Computed maximum atomic spin moment and gap between filled and empty levels for point defects in crystals that contain aluminium

The maximum atomic spin moment and gap between filled and empty levels of 7 point defects in crystals that contain aluminium fill the table below. None of these numbers is measured. VASP computes them all with B3LYP. Before these calculations, r2SCAN relaxes the crystal structures.

| crystal | crystal structure | defect | max. spin moment of an atom (μB) | gap between filled and empty levels (eV) |
|---|---|---|---|---|
| AlGaO3 | R32 | 25% Zn | 0.14 | 0.000 |
| AlFeBi2O6 | R3 | Sn-doped, cell of 40 atoms | 4.12 | 0.812 |
| HfTiAl4O10 | Amm2 | 10% N | 0.56 | 0.920 |
| Al3As2P | I-4m2 | Al vacancy (next to 4 As), cell of 29 atoms | 0.29 | 0.931 |
| Al8SbAs7 | C2 | 3.57% Sn | 0.20 | 0.989 |
| AlGa3In2N6 | P3m1 | In vacancy (site 1 of 2), cell of 35 atoms | 0.53 | 1.061 |
| AlGaAsP | R3m | Fe-doped, cell of 28 atoms | 3.52 | 1.933 |

Fe-doped AlGaAsP has the largest gap between filled and empty levels in the table, 1.933 eV, while AlGaO3 with 25% Zn has the smallest, 0.000 eV. In these crystals, the gap between filled and empty levels does not follow the maximum atomic spin moment in any clear way. On average, the gap between filled and empty levels comes to 0.577 eV for the 3 crystals that contain oxygen and to 1.228 eV for the rest.